The values in the table were not taken from experiment but calculated with PET-OMat-S in UPET 0.3.1: they gave the Young's moduli of 13 crystals that contain bismuth. The mean atomic mass in the table was not a result of the calculations but followed directly from the formula.

```json
[
  {"crystal": "Al4Ni8BiSb3 (Cm)", "mean atomic mass (u)": 72, "Young's modulus (GPa)": 109},
  {"crystal": "Ga3BiSbP (P3m1)", "mean atomic mass (u)": 95, "Young's modulus (GPa)": 65},
  {"crystal": "NaBiSe2 (Imma)", "mean atomic mass (u)": 97, "Young's modulus (GPa)": 54},
  {"crystal": "InBi (P4/nmm)", "mean atomic mass (u)": 162, "Young's modulus (GPa)": 31},
  {"crystal": "NiAuSn6Bi2 (P2)", "mean atomic mass (u)": 139, "Young's modulus (GPa)": 36},
  {"crystal": "GaFe3Bi (R-3m)", "mean atomic mass (u)": 89, "Young's modulus (GPa)": 117},
  {"crystal": "BiO2 (I4_1/amd)", "mean atomic mass (u)": 80, "Young's modulus (GPa)": 60},
  {"crystal": "LaMnBiO (P4/nmm)", "mean atomic mass (u)": 105, "Young's modulus (GPa)": 94},
  {"crystal": "Fe2RuBiO6 (R3)", "mean atomic mass (u)": 52, "Young's modulus (GPa)": 129},
  {"crystal": "LiBiS2 (R-3m)", "mean atomic mass (u)": 70, "Young's modulus (GPa)": 58},
  {"crystal": "Al3In2Bi5 (R3m)", "mean atomic mass (u)": 136, "Young's modulus (GPa)": 43},
  {"crystal": "V3Al3Bi2Sb (C2)", "mean atomic mass (u)": 86, "Young's modulus (GPa)": 158},
  {"crystal": "Ni2BiBr (P-4m2)", "mean atomic mass (u)": 102, "Young's modulus (GPa)": 30}
]
```

The Young's modulus was highest for V3Al3Bi2Sb and lowest for Ni2BiBr, with values of 158 GPa and 30 GPa. When the crystals were compared by Young's modulus and by mean atomic mass, a higher Young's modulus was mostly matched by a lower mean atomic mass. For GaFe3Bi compared with LiBiS2, the tendency was reversed. The Young's modulus was 117 GPa against 58 GPa, while the mean atomic mass was 89 u against 70 u, so GaFe3Bi had the higher Young's modulus and still the higher mean atomic mass. The 3 crystals that contain antimony had a mean Young's modulus of 111 GPa, against 65 GPa for the rest.